### Band gap and effective electron mass of crystals of space group P-3m1

The table lists 6 crystals of space group P-3m1 with their band gap and effective electron mass. Every value comes from my r2SCAN calculations in VASP 6.6.1. The atomic positions and cells were taken from a prior PBE+D3(BJ) relaxation.

| crystal | band gap (eV) | electron mass (mₑ) |
|---|---|---|
| ZrTe2O8 | 3.19 | 0.60 |
| MgAl2SiO6 | 2.07 | 0.47 |
| Pd3P2S8 | 1.64 | 1.12 |
| Al4SeS3 | 1.58 | 0.53 |
| Sc2Zn2S5 | 1.54 | 0.42 |
| PtSn2S6 | 0.86 | 0.42 |

Where the band gap is larger, the effective electron mass is mostly larger as well. Compare ZrTe2O8 with Pd3P2S8. The band gap of ZrTe2O8 is 3.19 eV, that of Pd3P2S8 1.64 eV, but the effective electron mass of ZrTe2O8, 0.60 mₑ, is smaller than that of Pd3P2S8, 1.12 mₑ.